For 8 crystals that contain arsenic I calculated the shear modulus and mean nearest-neighbour distance with PBE+D3(BJ), using VASP, and the following table sets out the results.

\begin{tabular}{lrrr}
\hline
crystal & structure & shear modulus (GPa) & mean nearest-neighbour distance (Å) \\
\hline
Al3As2P & I-4m2 & 42.6 & 2.413 \\
As2Se3 & C2/m & 25.6 & 2.537 \\
ScAsTe2Se & R3m & 34.4 & 2.777 \\
AlAs & wurtzite & 38.8 & 2.452 \\
Al2SbAs & P3m1 & 32.5 & 2.516 \\
AlBAsN & P-6m2 & 46.1 & 1.878 \\
LiAsI4 & C2/m & 10.4 & 2.876 \\
As3P & R-3m & 43.2 & 2.415 \\
\hline
\end{tabular}

As a rough rule, the higher the shear modulus, the smaller the mean nearest-neighbour distance, with some exceptions. I would point to ScAsTe2Se and As2Se3 as a case that goes against this. Although ScAsTe2Se has the higher shear modulus (34.4 GPa, compared with 25.6 GPa), its mean nearest-neighbour distance (2.777 Å) is larger than that of As2Se3 (2.537 Å). If I average the shear modulus over the 4 crystals that contain aluminium, I get 40.0 GPa. For the rest the mean is 28.4 GPa.